The table below lists transverse speed of sound, bulk modulus and elastic constant C11 for 10 crystals of two elements, all calculated with PBE in VASP 6.6.1.

```
crystal     structure  transverse speed of sound (km/s)  bulk modulus (GPa)  C11 (GPa)
In2Pt    antifluorite                             1.630               90.30        125
Sn3N4          P6_3/m                             2.463              106.62        143
NaF         rock salt                             3.343               45.99         94
TaCd3      Cu3Au type                             2.088              100.67        143
HgF2         fluorite                             1.158               86.92        135
RhSb3            Im-3                             2.626               88.76        173
Nb2Mn           P-3m1                             2.749              190.56        277
SrAu2          P6/mmm                             1.279               51.76        100
VO2            rutile                             5.032              225.48        300
TlI         rock salt                             0.988               13.54         32
```

For elastic constant C11, the range runs from 32 GPa for TlI up to 300 GPa for VO2. In most cases a higher elastic constant C11 goes along with a higher bulk modulus. RhSb3 and Sn3N4 are a case where it does not hold. RhSb3 has 173 GPa for elastic constant C11 and Sn3N4 has 143 GPa, yet the bulk modulus of RhSb3 is lower, at 88.76 GPa against 106.62 GPa.